The table below lists the defect formation energy and maximum atomic spin moment of 8 chlorine vacancies in crystals that contain chlorine, all calculated with PBE+D3(BJ) in GPAW.

\begin{tabular}{lrrrr}
\hline
crystal & crystal structure & defect & defect formation energy (eV) & max. spin moment of an atom (μB) \\
\hline
HfCl4 & P2/c & Cl vacancy (1-fold site), cell of 29 atoms & 3.6 & 0.33 \\
HfNCl & Pmmn & Cl vacancy, cell of 23 atoms & 4.5 & 0.12 \\
HfTiCl8 & P2 & Cl vacancy (site 4 of 4), cell of 29 atoms & 2.9 & 0.52 \\
MgZnCl4 & P2/m & Cl vacancy (next to 1 Mg and 2 Zn), cell of 23 atoms & 4.0 & 0.28 \\
AlCl3 & C2/m & Cl vacancy (site 1 of 2), −1.5\% biaxial strain in the (001) plane, cell of 31 atoms & 1.8 & 0.10 \\
ZrTiBr3Cl3 & P31m & Cl vacancy, cell of 23 atoms & 3.8 & 0.65 \\
NbS2Cl2 & C2/m & Cl vacancy, cell of 29 atoms & 3.1 & 0.49 \\
ZrCl4 & P2/c & Cl vacancy (2-fold site), cell of 29 atoms & 1.4 & 0.32 \\
\hline
\end{tabular}

The Cl vacancy in AlCl3 has the smallest maximum atomic spin moment in the set, 0.10 μB, while that of the Cl vacancy in ZrTiBr3Cl3 is the largest, at 0.65 μB. Set against each other, the maximum atomic spin moments and defect formation energies of these crystals scatter without a clear pattern.

All defects here carry no charge. Their energies assume that atoms are exchanged with the pure elements.